Listed here are 9 crystals of space group P-6m2 and their elastic constant C33 and formation energy, each value calculated by UPET 0.3.1 with PET-OMat-S.

| crystal | C33 (GPa) | formation energy (eV/atom) |
|---|---|---|
| Co6NiIr | 343.69 | 0.003 |
| Mn3Fe3Si2 | 323.78 | -0.251 |
| NiCu2Sn | 144.85 | 0.266 |
| Al3Co | 142.48 | -0.136 |
| CoCu2Sn | 141.25 | 0.421 |
| Al7Co | 114.41 | -0.053 |
| Ga6CoCu | 95.77 | -0.014 |
| LiGd2ZnIn2 | 49.62 | -0.390 |
| MgCd3 | 49.19 | -0.030 |

In this set, formation energy does not follow elastic constant C33 in any clear way.